The density and volume per atom of crystals of three elements

For a first look at crystals of three elements, the table shows the density and volume per atom of 11 of them, as calculated with r2SCAN in the unnamed plane-wave code.

```
crystal    structure  density (g/cm³)  volume per atom (Å³)
ZrNiSi2       Pmn2_1             6.01                  14.2
MgSiSe3          R-3             4.52                  21.3
Sc2Pt3Si2       Pbam            10.82                  16.0
TiMo3N2         Imm2             8.48                  11.9
HfTiSi2       P2_1/m             7.38                  15.9
Ti3VO8          Immm             4.36                  10.2
Nb4CN3         P-6m2             7.99                  11.1
TaMo2N3        P-6m2            11.22                  10.2
Sc4InN5       I4/mmm             5.20                  11.6
LaInSb        I4_1md             6.65                  31.2
WSiGe           Fdd2            11.08                  14.2
```

Sc2Pt3Si2 and HfTiSi2 have nearly the same volume per atom (16.0 Å³ and 15.9 Å³), but clearly different values of the density: 10.82 g/cm³ and 7.38 g/cm³. For this set of crystals, there is no clear link between the volume per atom and the density. In g/cm³, the density is 1.6605 times the mean atomic mass in u divided by the volume per atom in Å³.